Using the unnamed code, the elastic constant C44, minimum optical phonon frequency and elastic constant C33 of 13 crystals of space group P4/mmm were calculated with PBEsol. The results are tabulated below.

```
crystal    C44 (GPa)  min. optical phonon at Γ (cm⁻¹)  C33 (GPa)
Sr6SiGeO2      39.28                             54.4     108.79
Ti5Al4Cu      114.51                             82.3     175.71
SrMgO2         73.00                           -228.0     223.67
Co2AuSn       113.03                             93.7     224.17
Al5RhW2        95.83                             82.3     269.73
Al2PtRu       122.29                            134.6     311.70
Ba2ZrNbO6      79.73                             82.5     335.46
Al4GaIr5      117.66                             55.9     350.83
Ti3Ru2W        92.89                            101.4     363.79
Ti2Ru3W       114.25                            102.6     388.98
ScAlN2        202.25                            190.1     404.56
MgTiCo6C2      87.74                            109.8     427.36
HfTa3C4       182.81                            114.8     687.39
```

The elastic constant C33 ranges from 108.79 GPa for Sr6SiGeO2 to 687.39 GPa for HfTa3C4. Where the elastic constant C33 is higher, the minimum optical phonon frequency is usually higher too. An exception is seen for Al4GaIr5 and Co2AuSn: Al4GaIr5 has the higher elastic constant C33 of the two (350.83 GPa against 224.17 GPa), yet its minimum optical phonon frequency is lower (55.9 cm⁻¹ against 93.7 cm⁻¹). Another exception is found for Ti3Ru2W and Al2PtRu. Although Ti3Ru2W has the higher elastic constant C33 (363.79 GPa against 311.70 GPa), its minimum optical phonon frequency of 101.4 cm⁻¹ is lower than that of Al2PtRu (134.6 cm⁻¹). Although the elastic constant C33 is almost equal for SrMgO2 (223.67 GPa) and Co2AuSn (224.17 GPa), the minimum optical phonon frequency differs clearly, at -228.0 cm⁻¹ against 93.7 cm⁻¹. Among the listed crystals, 3 contain oxygen. Their mean elastic constant C33 is 222.64 GPa, compared with 360.42 GPa for the rest.

In the phonon table, negative frequencies are used to denote imaginary modes. Their presence indicates that the structure is not stable in this form.